Calculations with SevenNet-0 in SevenNet 0.13.0 yield the transverse speeds of sound of 11 crystals that contain carbon, which the table collects. Mean atomic masses are given by the formula of each crystal and are not calculated results.

| crystal | mean atomic mass (u) | transverse speed of sound (km/s) |
|---|---|---|
| ZrHf4W3C8 (Cm) | 91 | 2.770 |
| ZrHfW2C4 (C2/m) | 86 | 2.647 |
| Ta2NbC3 (Immm) | 82 | 3.308 |
| TaNbC2 (P-6m2) | 74 | 3.218 |
| TaNbC2 (Imma) | 74 | 3.497 |
| WMo3C4 (Pmm2) | 65 | 3.654 |
| TiNb2C3 (P-3m1) | 45 | 4.407 |
| GeC (zinc blende) | 42 | 4.084 |
| NbCr2C3 (P-3m1) | 39 | 3.377 |
| LaCeB4C4 (P4/m) | 37 | 3.660 |
| SiC (P6_3mc) | 20 | 6.214 |

A higher mean atomic mass is, for the most part, accompanied by a lower transverse speed of sound. WMo3C4 and NbCr2C3 go against this tendency: WMo3C4 has the higher mean atomic mass of the two (65 u against 39 u), yet its transverse speed of sound, 3.654 km/s, is higher than that of NbCr2C3, 3.377 km/s.